All 15 crystals that contain germanium in the table were calculated in UPET with PET-OMat-S, and the volume per atom and maximum zone-centre phonon frequency without LO shift given are the resulting values.

| crystal | structure | volume per atom (Å³) | max. phonon at Γ, no LO shift (cm⁻¹) |
|---|---|---|---|
| Cd2SiGeO6 | R-3 | 10.159 | 737 |
| TiGeSnC | Pmm2 | 19.787 | 578 |
| ZrGeN2 | P-6m2 | 12.891 | 519 |
| HfGeN2 | P4/mmm | 11.905 | 502 |
| Co3W3Si2GeSn | Pm | 14.790 | 498 |
| GeSnPbC | Pmm2 | 24.472 | 498 |
| W3Si5Ge | Fmm2 | 13.950 | 415 |
| Ti2Ta2Si3Ge | Pm | 15.843 | 393 |
| ZrTi2TaSi6Ge2 | C2 | 15.425 | 379 |
| NiRuGe | P6_3/mmc | 13.215 | 265 |
| Co2AuPdGe4 | Pm | 15.459 | 263 |
| GdHf2Ge2 | I4/mmm | 21.794 | 242 |
| Mg2Ge2Te3Se | P4/mmm | 25.699 | 236 |
| GeBi2Te2Se2 | Imm2 | 32.467 | 184 |
| InGe | I-4m2 | 23.454 | 129 |

The maximum zone-centre phonon frequency without LO shift and the volume per atom run roughly against each other in this table, in that a higher maximum zone-centre phonon frequency without LO shift usually comes with a smaller volume per atom. One exception is TiGeSnC against NiRuGe: TiGeSnC has the higher maximum zone-centre phonon frequency without LO shift (578 cm⁻¹ against 265 cm⁻¹), yet its volume per atom is larger, at 19.787 Å³ compared with 13.215 Å³. The same happens with GeSnPbC and Co2AuPdGe4: GeSnPbC has the higher maximum zone-centre phonon frequency without LO shift (498 cm⁻¹ vs 263 cm⁻¹), while its volume per atom (24.472 Å³) is larger than that of Co2AuPdGe4 (15.459 Å³). HfGeN2 and GeSnPbC have almost the same maximum zone-centre phonon frequency without LO shift (502 cm⁻¹ and 498 cm⁻¹), but their volume per atom differs clearly: 11.905 Å³ against 24.472 Å³. The mean maximum zone-centre phonon frequency without LO shift is 525 cm⁻¹ for the 3 crystals that contain tin and 355 cm⁻¹ for all the others.